For 8 films that contain boron, we calculated the work function, density of states near the Fermi level and mean nearest-neighbour distance with PBE, using CP2K 2026.2. The results are given below.

| crystal | crystal structure | film | work function (eV) | DOS within 0.2 eV of the Fermi level (states/eV per atom) | mean nearest-neighbour distance (Å) |
|---|---|---|---|---|---|
| LiBC5(010) | Amm2 | 3.8 Å | 5.74 | 0.2 | 1.46 |
| YNi2B2C(100) | I4/mmm | 7.0 Å | 4.05 | 0.5 | 1.84 |
| OsB2(100) | Pmmn | 7.2 Å | 5.15 | 0.3 | 1.90 |
| AlB2(11-20) | P6/mmm | 10.5 Å | 4.72 | 0.2 | 1.92 |
| AlNi3B2(001) | – | 9 Å, Al at the surface | 3.88 | 0.4 | 2.03 |
| Ta3B4(010) | Immm | 8.2 Å | 4.70 | 0.5 | 2.03 |
| GaB2P3(10-10) | – | 8 Å, Ga at the surface | 4.42 | 0.4 | 2.04 |
| Ta10B2C3S5(11-20) | – | 8 Å, B at the surface | 4.35 | 0.6 | 2.25 |

LiBC5(010) has the largest work function in the table, and AlNi3B2(001) has the smallest work function. Crystals with a higher density of states near the Fermi level tend to have a smaller work function. The trend does not hold for Ta3B4(010) and AlNi3B2(001). Although the density of states near the Fermi level of Ta3B4(010) is higher (0.5 states/eV per atom compared with 0.4 states/eV per atom), its work function is larger, at 4.70 eV against 3.88 eV.